For 16 point defects in crystals that contain silicon, the gap between filled and empty levels and maximum atomic spin moment were calculated with PBE, using Quantum ESPRESSO, and are given below. The calculations used structures previously relaxed with PBEsol.

```
crystal	crystal structure	defect	gap between filled and empty levels (eV)	max. spin moment of an atom (μB)
ZrSiC2	P6_3mc	25% Sc, +1% biaxial strain in the (0001) plane	0.0	0.35
GeSiC2	R3m	C interstitial, cell of 29 atoms	0.0	0.24
Y2Si2O7	P2_1/c	25% Zr	0.2	0.38
Si2GeO6	C2	16.7% N	0.9	0.54
Si3N4	I-43d	C-doped, cell of 28 atoms	1.0	0.37
Mg2SiGeO6	R3	Mg-on-Ge antisite, cell of 40 atoms	0.0	0.15
Si2GeN4	Pm	Ge vacancy (site 1 of 2), cell of 27 atoms	0.0	0.66
SiSn	P3m1	Si vacancy (site 2 of 3), cell of 23 atoms	0.0	0.00
Si2CO6	C2	N-doped, cell of 54 atoms	1.1	0.20
SiC	wurtzite	H interstitial, cell of 49 atoms	0.3	0.38
Ti2Pt2SiGe	R3m	Ti-on-Pt antisite (next to 3 Ge, 1 Si and 4 Ti), cell of 24 atoms	0.0	1.04
TiSiC2	P3m1	Ta-doped, cell of 36 atoms	0.0	0.08
Si5GeN8	I-4	Bi-doped, cell of 28 atoms	0.0	0.13
ScInSi2O7	C2	14.3% N	0.8	0.48
Si3Ge3N8	Pm	12.5% O	0.1	0.15
SiGeN2O	P2_1	25% F	0.5	0.13
```

The maximum atomic spin moments did not follow the gaps between filled and empty levels in any clear way. The largest maximum atomic spin moment in the table, 1.04 μB, was found for the Ti-on-Pt antisite in Ti2Pt2SiGe. The smallest, 0.00 μB, was found for the Si vacancy in SiSn.